# Calculated net spin moment per atom, degree of spin polarisation near the Fermi level and density of states near the Fermi level for crystals that contain nitrogen

The table lists the net spin moment per atom, degree of spin polarisation near the Fermi level and density of states near the Fermi level of 14 crystals that contain nitrogen, as calculated with RPBE in SIESTA. The crystal structures were relaxed with PBE before these calculations. The mean atomic mass column follows directly from the formula, not from the calculations.

```
crystal	net moment per atom (μB)	mean atomic mass (u)	degree of spin polarisation (%)	DOS within 0.2 eV of the Fermi level (states/eV per atom)
MnFe7N2 (P4/mmm)	2.11	47.39	58.96	0.797
Fe7NiN2 (P4/mmm)	1.83	47.76	65.46	0.795
VCo3N (Pm-3m)	0.97	48.35	35.89	1.009
La2Mn2N3Cl3 (P-6m2)	0.74	53.61	6.15	0.180
Mn2In2N3Cl3 (P-6m2)	0.69	48.79	65.15	0.167
Sc2Mn2N3Cl3 (P-6m2)	0.69	34.82	65.42	0.168
Nb3Cr2N5 (C2/m)	0.54	45.27	21.38	0.454
FeMo3N4 (P2/m)	0.37	49.97	1.73	0.583
Hf2CrN3 (P-3m1)	0.34	75.17	5.38	0.324
ZrTi3CrN5 (I4mm)	0.24	35.69	7.33	0.386
Nb3V2N5 (C2/m)	0.21	45.06	29.51	0.607
VMoN2 (P4/mmm)	0.17	43.73	16.21	0.822
Cr6CoRuN2 (P4/mmm)	0.16	50.00	7.05	1.284
ZrTi3VN5 (I4mm)	0.10	35.58	15.55	0.517
```

No clear relation between the density of states near the Fermi level and the net spin moment per atom is seen in this table. For the 3 crystals that contain chlorine, the density of states near the Fermi level averages 0.172 states/eV per atom. The remaining crystals average 0.689 states/eV per atom. The highest density of states near the Fermi level in the table is found for Cr6CoRuN2 (1.284 states/eV per atom), the lowest for Mn2In2N3Cl3 (0.167 states/eV per atom).